Each row holds one of 11 films with (100) faces that contain sulfur. The columns give band gap, electron affinity and ionisation energy. The values come from calculations with HSE06@PBE in GPAW 26.7.0. Before these calculations, all structures were relaxed with PBE.

```
crystal        crystal structure    film  band gap (eV)  electron affinity (eV)  ionisation energy (eV)
Pb3SeS2(100)                Imm2   8.6 Å           1.77                     3.4                    5.21
Cd3TeSeS(100)               Imm2   8.9 Å           1.82                     4.1                    5.92
Cd3Te2S(100)               I-4m2   9.1 Å           1.82                     4.0                    5.82
Pb2SeS(100)                 Pmmn   8.6 Å           1.86                     3.3                    5.13
BaS2(100)                   Cmmm   8.6 Å           1.93                     2.1                    4.06
Al2SeS(100)               Pmn2_1   7.5 Å           2.01                     3.7                    5.70
Mg4ZnS5(100)                C2/m   5.3 Å           2.52                     3.3                    5.81
Rb2S3(100)                Cmc2_1   7.6 Å           2.69                     2.4                    5.04
Ga2SeS2(100)                Imm2   5.6 Å           2.69                     4.0                    6.65
Zn3SO2(100)                 Imm2   7.0 Å           3.23                     4.1                    7.31
CdSO4(100)                Pmn2_1  16.4 Å           4.63                     4.4                    9.00
```

At 9.00 eV, CdSO4(100) has the highest ionisation energy in the table. At the other end stands BaS2(100), with 4.06 eV. In most pairs of crystals, the one with the higher ionisation energy also has the larger electron affinity. The tendency fails for Mg4ZnS5(100) and Pb3SeS2(100). The ionisation energy is 5.81 eV for Mg4ZnS5(100) and 5.21 eV for Pb3SeS2(100). The electron affinity is 3.3 eV for Mg4ZnS5(100) and 3.4 eV for Pb3SeS2(100), so that of Mg4ZnS5(100) is smaller. In the table, 3 crystals contain cadmium. Their mean ionisation energy is 6.91 eV, against 5.61 eV for the rest.